The table lists the outward shift of the neighbours, maximum shift of a host atom and defect formation energy of 13 point defects in crystals that contain copper, calculated with PET-OMat-S in UPET.

| crystal | crystal structure | defect | mean outward shift of neighbours (Å) | max. shift of a host atom (Å) | defect formation energy (eV) |
|---|---|---|---|---|---|
| ZrCu4Ag | F-43m | Zr-on-Cu antisite, cell of 24 atoms | 0.072 | 0.13 | 1.6 |
| LuCu5 | F-43m | Cu-on-Lu antisite, cell of 24 atoms | −0.073 | 0.12 | 2.4 |
| NiCu | R-3m | Ni vacancy, cell of 31 atoms | −0.018 | 0.04 | 1.6 |
| TaCu3S4 | P-43m | S-on-Cu antisite, cell of 32 atoms | 0.318 | 0.92 | 1.4 |
| AlCu3 | Cu3Au type | Al vacancy, cell of 31 atoms | −0.033 | 0.04 | 1.0 |
| CuAgBr2 | P-4m2 | Ag-on-Cu antisite, cell of 32 atoms | 0.225 | 0.23 | −0.2 |
| LaCuSeO | P4/nmm | La vacancy, cell of 31 atoms | 0.239 | 0.24 | 7.9 |
| ScIn2Cu3O6 | C2/m | Sc-on-In antisite, cell of 36 atoms | −0.057 | 0.06 | −4.9 |
| TaCu3Se4 | P-43m | Cu-on-Ta antisite, cell of 32 atoms | −0.025 | 0.06 | 4.1 |
| La2CuIr4Si3 | P-4m2 | Ir vacancy (site 2 of 3), cell of 29 atoms | −0.027 | 0.13 | 2.6 |
| CrCuS2 | R3m | Cu-on-S antisite (4-fold site), cell of 28 atoms | 0.104 | 0.20 | 3.8 |
| AlInCu2O4 | P-3m1 | Cu vacancy, cell of 31 atoms | 0.066 | 0.09 | 0.8 |
| TaCo3CuW | R3m | Cu-on-W antisite, cell of 24 atoms | 0.006 | 0.16 | 0.0 |

Of the crystals, 3 contain tantalum. Their mean maximum shift of a host atom is 0.38 Å, compared with 0.13 Å for the rest. Crystals with a larger outward shift of the neighbours mostly have a larger maximum shift of a host atom as well. The Ni vacancy in NiCu and the Cu-on-Lu antisite in LuCu5 go against this tendency: the Ni vacancy in NiCu has the larger outward shift of the neighbours (−0.018 Å against −0.073 Å), yet its maximum shift of a host atom is smaller (0.04 Å against 0.12 Å). The Cu vacancy in AlInCu2O4 and the Ir vacancy in La2CuIr4Si3 form one more exception. The Cu vacancy in AlInCu2O4 has the larger outward shift of the neighbours, 0.066 Å against −0.027 Å, but the maximum shift of a host atom of the Cu vacancy in AlInCu2O4, at 0.09 Å, is smaller than the 0.13 Å we find for the Ir vacancy in La2CuIr4Si3. Each defect is neutral, and its energy counts the exchanged atoms against the pure elements.